Debye temperature and volume per atom of crystals of two elements, a worked exercise

We begin with a table of 7 crystals of two elements, giving the Debye temperature and volume per atom of each as calculated with r2SCAN+D3(BJ) in the program VASP.

```
crystal,structure,elastic Debye temperature (K),volume per atom (Å³)
CdTe,wurtzite,157,34.72
SrSe,rock salt,276,30.37
Ca2Si,antifluorite,402,30.12
TiTe2,Pa-3,262,27.05
LiBr,wurtzite,181,24.32
TiS2,Pa-3,463,17.72
RuS2,Pa-3,627,14.68
```

The volume per atom and the Debye temperature broadly move in opposite directions: the crystals with a larger volume per atom are, for the most part, those with a lower Debye temperature. Compare SrSe with LiBr: SrSe has the larger volume per atom, 30.37 Å³ as against 24.32 Å³, and yet its Debye temperature (276 K) is higher than that of LiBr (181 K). Of all the crystals listed, CdTe has the largest volume per atom (34.72 Å³) and RuS2 the smallest (14.68 Å³).